**Films with (110) faces and their calculated band gap, electron affinity and ionisation energy**

For 11 films with (110) faces, the band gap, electron affinity and ionisation energy given below were obtained from WC calculations performed with Quantum ESPRESSO 7.5. The crystal structures had previously been relaxed with PBEsol.

```
crystal          crystal structure                    film  band gap (eV)  electron affinity (eV)  ionisation energy (eV)
Y2Si2O7(110)                  C2/m                  16.1 Å           4.31                    2.05                     6.4
Sc4AlN5(110)                  C2/m                   8.8 Å           0.69                    2.55                     3.2
ZrO2(110)                        –  7 Å, Zr at the surface           3.26                    2.62                     5.9
AlN(110)               zinc blende                   6.2 Å           2.47                    3.32                     5.8
GaAlN2(110)                      –  8 Å, Al at the surface           0.98                    3.42                     4.4
Si(110)                    diamond         7.7 Å, H-capped           1.10                    3.64                     4.7
SiO2(110)                   rutile                  11.8 Å           3.93                    4.04                     8.0
AlSb(110)              zinc blende                  17.4 Å           0.60                    4.27                     4.9
Zr3W2O10(110)                    –   7 Å, W at the surface           0.31                    4.61                     4.9
Cs2PtBr6(110)                    –  8 Å, Br at the surface           1.64                    4.72                     6.4
Cs2PtI2Br4(110)                  –   8 Å, I at the surface           0.90                    4.74                     5.6
```

There is a tendency for the ionisation energy to increase along with the band gap: crystals with a larger band gap mostly have a higher ionisation energy. One departure from the trend involves GaAlN2(110) and AlSb(110): GaAlN2(110) has the larger band gap of the two (0.98 eV versus 0.60 eV) but the lower ionisation energy (4.4 eV versus 4.9 eV). Another departure concerns Sc4AlN5(110), whose band gap of 0.69 eV exceeds the 0.31 eV of Zr3W2O10(110), while its ionisation energy of 3.2 eV is lower than the 4.9 eV obtained for Zr3W2O10(110). The band gap ranges from 0.31 eV for Zr3W2O10(110) to 4.31 eV for Y2Si2O7(110). The mean band gap is 3.11 eV for the 3 crystals that contain silicon and 1.36 eV for the rest of the set.